Calculated volume per atom and density of crystals of space group P4/mmm

For 9 crystals of space group P4/mmm, the volume per atom and density were calculated with optPBE-vdW in VASP, and the results are collected in the table. The mean atomic mass requires no calculation beyond the formula, so it is not a computed result.

| crystal | volume per atom (Å³) | density (g/cm³) | mean atomic mass (u) |
|---|---|---|---|
| SrCrO2 | 13.77 | 5.18 | 42.9 |
| TiVN2 | 9.24 | 5.69 | 31.7 |
| InCu2Au | 16.18 | 11.26 | 109.7 |
| NiIrSi4 | 14.73 | 6.82 | 60.5 |
| SrCuO2 | 13.69 | 5.55 | 45.8 |
| FeNi | 11.39 | 8.35 | 57.3 |
| SrAgO2 | 15.35 | 6.15 | 56.9 |
| SrAuO2 | 15.67 | 8.38 | 79.1 |
| InNi2Au | 15.08 | 11.82 | 107.3 |

Crystals with a higher mean atomic mass tend to have a higher density as well. SrCrO2 and TiVN2 go against this tendency. The mean atomic mass of SrCrO2 is higher (42.9 u against 31.7 u), while its density is lower: 5.18 g/cm³ against 5.69 g/cm³. SrCrO2 is less dense than TiVN2 even though its atoms are heavier. The reason is the volume per atom, which is 13.77 Å³ for SrCrO2 and 9.24 Å³ for TiVN2. Since density is mean atomic mass divided by this volume, the larger volume outweighs the heavier atoms. The series SrCuO2 5.55 g/cm³, SrAgO2 6.15 g/cm³, SrAuO2 8.38 g/cm³ differs only in one element, taken from successive rows of the same group. The density rises with each step.